The table below collects the density and volume per atom for 15 crystals that contain sodium, computed with PBE in VASP. Mean atomic mass is different: there is no calculation behind it, just the chemical formula.

| crystal | structure | mean atomic mass (u) | density (g/cm³) | volume per atom (Å³) |
|---|---|---|---|---|
| Na4H | Pm-3m | 19 | 1.2 | 26.60 |
| Na2B | P4/mmm | 19 | 1.5 | 21.59 |
| Na4I | Pm-3m | 44 | 1.6 | 44.67 |
| Na2Al2O | P6/mmm | 23 | 1.7 | 22.67 |
| Na4Ru | Pm-3m | 39 | 2.0 | 31.89 |
| Na4ICl3 | C2 | 41 | 2.6 | 26.41 |
| Na3PdB | Pmm2 | 37 | 2.6 | 23.72 |
| NaFeCl3 | cubic perovskite | 37 | 2.6 | 23.38 |
| Na4Os | P-43m | 56 | 2.8 | 33.40 |
| Na3TlCl4 | C2 | 52 | 3.2 | 26.81 |
| NaCuH3 | P2_1 | 18 | 3.5 | 8.62 |
| NaPd | Cmcm | 65 | 5.6 | 19.31 |
| NaYbF3 | cubic perovskite | 51 | 6.0 | 13.97 |
| NaTaO2 | Pmmm | 59 | 6.7 | 14.55 |
| NaIr2 | P4_2/nmc | 136 | 10.5 | 21.44 |

Of all the crystals here, NaIr2 gives the highest density, 10.5 g/cm³, and Na4H the lowest density, 1.2 g/cm³. On the whole, density and mean atomic mass go up together, in the sense that crystals whose density is higher mostly have a higher mean atomic mass. One exception is NaCuH3 against Na4I: NaCuH3 has the higher density (3.5 g/cm³ against 1.6 g/cm³), yet its mean atomic mass is lower, 18 u against 44 u. Because density is mean atomic mass over volume per atom, heavier atoms can be offset by more space. That is what happens for Na4I: its volume per atom is 44.67 Å³, against 8.62 Å³ for NaCuH3, so it is the less dense of the two.